The density of states near the Fermi level and work function below are computed values. We got them with HSE06 in VASP, for 7 films that contain silicon. We didn't relax the structures in this step. They'd been relaxed with r2SCAN before.

```
crystal	crystal structure	film	DOS within 0.2 eV of the Fermi level (states/eV per atom)	work function (eV)
ZrTiSi4(010)	P-1	10.0 Å	0.32	3.8
ScAuSi(11-20)	P-6m2	6.3 Å	0.32	4.4
BaSi2(10-11)	CdI2 type	11.6 Å	0.31	2.9
NiSi(001)	Pnma	8.3 Å	0.30	4.5
Si7C(100)	C2/m	7.5 Å	0.28	5.0
Ni2Si(111)	antifluorite	9.1 Å	0.26	4.8
CaSi2(11-20)	R-3m	7.7 Å	0.17	3.5
```

Sort by the density of states near the Fermi level and look at the work function. It jumps around. No clear relation. The work function runs from 2.9 eV for BaSi2(10-11) up to 5.0 eV for Si7C(100).